This table collects calculated distance to the site's neighbours and maximum gap near the Fermi level for 11 point defects in crystals that contain hafnium, obtained with rVV10 in the unnamed plane-wave code.

| crystal | crystal structure | defect | mean distance to neighbours (Å) | max. gap near the Fermi level (eV) |
|---|---|---|---|---|
| HfSnSe2S2 | P3m1 | As-doped, cell of 24 atoms | 2.77 | 0.4 |
| HfSe2 | CdI2 type | 25% Te | 2.82 | 0.7 |
| HfS2 | CdI2 type | Pt-doped, cell of 27 atoms | 2.48 | 1.0 |
| Hf2SnSe3S3 | P3m1 | Al-doped, cell of 36 atoms | 2.50 | 0.2 |
| ZrHfTiS6 | P3m1 | Se-doped, cell of 36 atoms | 2.62 | 0.5 |
| ZrHfO4 | P-4m2 | 25% Y | 2.31 | 4.1 |
| Hf2PtS6 | P-3m1 | P-doped, cell of 36 atoms | 2.57 | 0.4 |
| HfS3 | P2_1/m | Zr-doped, cell of 48 atoms | 2.67 | 1.2 |
| HfPtSn2S8 | P3m1 | Se-doped, cell of 36 atoms | 2.72 | 0.6 |
| ZrHf2Se4S2 | Cm | Br-doped, cell of 27 atoms | 2.86 | 0.7 |
| Zr2Hf3SeS9 | Cm | I-doped, cell of 30 atoms | 3.00 | 0.9 |

The maximum gap near the Fermi level ranges from 0.2 eV for Al-doped Hf2SnSe3S3 to 4.1 eV for ZrHfO4 with 25% Y. The data give no sign of a clear connection between distance to the site's neighbours and maximum gap near the Fermi level.